Set: 16 films that contain phosphorus. Quantities: electron affinity, surface energy, band gap and ionisation energy. Source: PBEsol calculations in Quantum ESPRESSO.

```
crystal            crystal structure    film  electron affinity (eV)  surface energy (J/m²)  band gap (eV)  ionisation energy (eV)
Ga3InP4(010)                      Cm   5.9 Å                     5.0                    0.8           0.39                   5.345
Ga4InAs2P3(11-20)                R3m   6.0 Å                     4.9                    0.8           0.31                   5.211
Al4GaP5(100)                     I-4  17.3 Å                     4.7                    1.6           0.86                   5.581
Al2GaP3(11-20)                  P3m1   9.7 Å                     4.7                    1.0           0.88                   5.593
Si2P2S(010)                   Cmc2_1   6.3 Å                     4.2                    0.3           0.79                   5.016
Al2GaP2N(100)                   Imm2   3.6 Å                     4.2                    0.8           1.25                   5.401
In5As4P(100)                   I-4m2   8.6 Å                     4.1                    0.6           0.88                   4.951
Ga5As4P(100)                    Imm2   7.9 Å                     4.1                    0.7           0.98                   5.038
CaCd2P2(11-20)                 P-3m1   6.4 Å                     4.0                    0.9           0.44                   4.491
GaIn2As2P(010)                  Imm2   4.2 Å                     4.0                    0.5           0.97                   4.976
Ga2AsP(010)                       Cm  17.6 Å                     3.9                    0.7           1.11                   5.031
GaInAsP(11-20)                   R3m   4.1 Å                     3.7                    0.5           1.68                   5.372
In2AsP(110)                    I-42d   4.2 Å                     3.6                    0.5           1.59                   5.233
Ga2In3P5(100)                     C2   9.0 Å                     3.6                    1.1           1.04                   4.667
In3As2P(100)                    Imm2   4.3 Å                     3.6                    0.5           1.57                   5.192
BaP2C(10-10)                    R-3m   4.5 Å                     3.1                    0.2           1.24                   4.354
```

The band gap is largest for GaInAsP(11-20) and smallest for Ga4InAs2P3(11-20). The two values are 1.68 eV and 0.31 eV. In most cases, where the electron affinity is larger, the band gap is smaller. The trend fails for Al2GaP2N(100) against CaCd2P2(11-20). Electron affinity: 4.2 eV and 4.0 eV. Band gap: 1.25 eV and 0.44 eV. The band gap of Al2GaP2N(100) is larger despite the larger electron affinity. GaInAsP(11-20) and BaP2C(10-10) are another exception. GaInAsP(11-20) has the larger electron affinity, 3.7 eV against 3.1 eV. Yet its band gap is larger, 1.68 eV against 1.24 eV.